VASP 6.6.1 calculations at the LDA level were carried out for 7 point defects in crystals that contain gallium, and the resulting density of states near the Fermi level, maximum shift of a host atom and defect formation energy are tabulated below.

```
crystal     crystal structure                                                defect  DOS within 0.4 eV of the Fermi level (states/eV per atom)  max. shift of a host atom (Å)  defect formation energy (eV)
GaInSb2                  P3m1                   In-on-Ga antisite, cell of 36 atoms                                                       0.06                          0.127                           0.0
Li2GaRh                 F-43m  Li vacancy (next to 4 Ga and 4 Li), cell of 31 atoms                                                       0.32                          0.192                           1.2
GaAuTe2                  P3m1                     Ga interstitial, cell of 37 atoms                                                       0.32                          0.203                           0.2
LiMg2Ga               Heusler                   Li-on-Ga antisite, cell of 32 atoms                                                       0.23                          0.024                           0.6
Ga3SbAsP                 P3m1                     Li interstitial, cell of 25 atoms                                                       0.15                          0.090                           0.0
Ga2InSbAs2               P3m1                     Ga interstitial, cell of 25 atoms                                                       0.13                          0.140                           1.6
LaGa3Pd                 I-4m2                          Pd vacancy, cell of 24 atoms                                                       0.42                          0.237                           1.8
```

Crystals with a higher density of states near the Fermi level tend to have a larger maximum shift of a host atom as well. An exception is formed by the Li-on-Ga antisite in LiMg2Ga and the In-on-Ga antisite in GaInSb2: the density of states near the Fermi level of the Li-on-Ga antisite in LiMg2Ga (0.23 states/eV per atom) is higher than that of the In-on-Ga antisite in GaInSb2 (0.06 states/eV per atom), yet its maximum shift of a host atom (0.024 Å) is smaller than that of the In-on-Ga antisite in GaInSb2 (0.127 Å). The defects are taken as neutral, and their energies refer to atoms exchanged with the pure elements.